Scope: 10 crystals of 5 elements. Quantities: effective hole mass, effective electron mass, density and mean nearest-neighbour distance. Method: PBEsol, run in the unnamed plane-wave code.

```
crystal         structure  hole mass (mₑ)  electron mass (mₑ)  density (g/cm³)  mean nearest-neighbour distance (Å)
KNaY4Cu2S8           Amm2           0.643               0.744            3.880                                2.542
K2Ag4IBrCl4            Pm           3.276               0.426            4.096                                2.698
Al6Ag2As3PTe4        Fmm2           0.632               0.383            4.595                                2.521
Y2Cu2SeSO2           Imma           0.676               0.273            6.097                                2.307
MgCd3SiSnO8           R3m           1.305               0.227            6.183                                1.921
Mg2Cd2TeSeS2         Cmm2           0.344               0.162            4.221                                2.540
Al2Ga2SbAs2P           Cm           0.160               0.091            4.372                                2.432
Zn4Cd8Te4Se3S5         P1           0.240               0.087            5.413                                2.497
Al2Ga3InAs4P2          P1           0.167               0.079            4.515                                2.409
ZnCd3Te2SeS            Cm           0.158               0.064            5.598                                2.521
```

The extremes of mean nearest-neighbour distance are 2.698 Å for K2Ag4IBrCl4 and 1.921 Å for MgCd3SiSnO8. As a rule, the density is lower for the crystals whose mean nearest-neighbour distance is larger. Compare ZnCd3Te2SeS and Al2Ga3InAs4P2. The mean nearest-neighbour distance is 2.521 Å for ZnCd3Te2SeS and 2.409 Å for Al2Ga3InAs4P2, and the density is 5.598 g/cm³ for ZnCd3Te2SeS and 4.515 g/cm³ for Al2Ga3InAs4P2. The crystal with the larger mean nearest-neighbour distance thus has the higher density, against the tendency. The mean nearest-neighbour distance of Mg2Cd2TeSeS2, 2.540 Å, is close to that of ZnCd3Te2SeS, 2.521 Å. Their densities differ clearly: 4.221 g/cm³ against 5.598 g/cm³.